The density of states near the Fermi level, degree of spin polarisation near the Fermi level and maximum atomic spin moment of crystals that contain iron

Here are the density of states near the Fermi level, degree of spin polarisation near the Fermi level and maximum atomic spin moment I calculated for 14 crystals that contain iron, using AM05 as implemented in SIESTA. The crystal structures themselves had been relaxed beforehand with PBEsol.

| crystal | DOS within 0.2 eV of the Fermi level (states/eV per atom) | degree of spin polarisation (%) | max. spin moment of an atom (μB) |
|---|---|---|---|
| Fe3Ni2 (C2/m) | 1.140 | 45.51 | 2.5 |
| FeCo2Ni3 (P4mm) | 1.102 | 65.75 | 2.5 |
| Fe3NiPt (P4mm) | 0.869 | 44.94 | 2.8 |
| FePt (CsCl type) | 1.493 | 82.13 | 3.0 |
| Fe4Ni (C2/m) | 1.103 | 22.09 | 2.4 |
| VAlFeCo (F-43m) | 0.878 | 66.69 | 0.5 |
| FeSi (rock salt) | 1.413 | 57.62 | 1.1 |
| FeSi (zinc blende) | 1.535 | 67.96 | 1.1 |
| NaFe2Sb2 (I4/mmm) | 0.493 | 8.21 | 2.1 |
| FeP (Pnma) | 0.523 | 40.09 | 0.3 |
| FeAs (rock salt) | 1.552 | 64.61 | 2.2 |
| FeAs (Pnma) | 0.813 | 64.38 | 0.5 |
| Fe4CoO5 (I4/mmm) | 0.714 | 93.24 | 3.7 |
| Fe2Co (Fmmm) | 0.798 | 30.50 | 2.5 |

Sorting the table by degree of spin polarisation near the Fermi level does not bring the maximum atomic spin moment into any recognisable order.